**Crystals of two elements: Poisson's ratio and minimum optical phonon frequency**

This file holds Poisson's ratio and minimum optical phonon frequency for 11 crystals of two elements. The values come from MACE-MPA-0 calculations run in MACE 0.3.16.

```
crystal   structure  Poisson's ratio  min. optical phonon at Γ (cm⁻¹)
LaSi6        P4/nbm           0.3769                               29
AgPb3    Cu3Au type           0.4065                               32
Ge5Pb          P3m1           0.3059                               39
Cu5W           R-3c           0.3691                               58
Zn2Al7        P-31m           0.3768                               83
MoB2       I4_1/amd           0.3009                               89
Al4Ni3           Cm           0.2991                              104
Ta8C5          R-3m           0.3306                              108
CoNi2     CdI2 type           0.2897                              118
Ni3Au    Cu3Au type           0.3092                              122
RhRu3         P-6m2           0.2605                              127
```

Among these crystals, the minimum optical phonon frequency of RhRu3 is highest, at 127 cm⁻¹. The minimum optical phonon frequency of LaSi6 is lowest, at 29 cm⁻¹. As a rule of thumb, a higher Poisson's ratio comes with a lower minimum optical phonon frequency in this table. Some crystals do not follow it. Ni3Au is an exception. Its Poisson's ratio is higher than that of Al4Ni3 (0.3092 against 0.2991). Yet its minimum optical phonon frequency is higher: 122 cm⁻¹ against 104 cm⁻¹. Zn2Al7 and Ge5Pb are another exception. Zn2Al7 has the higher Poisson's ratio (0.3768 against 0.3059), but its minimum optical phonon frequency is higher: 83 cm⁻¹ against 39 cm⁻¹. For the 3 crystals that contain nickel, the minimum optical phonon frequency averages 115 cm⁻¹. For the remaining crystals it averages 71 cm⁻¹.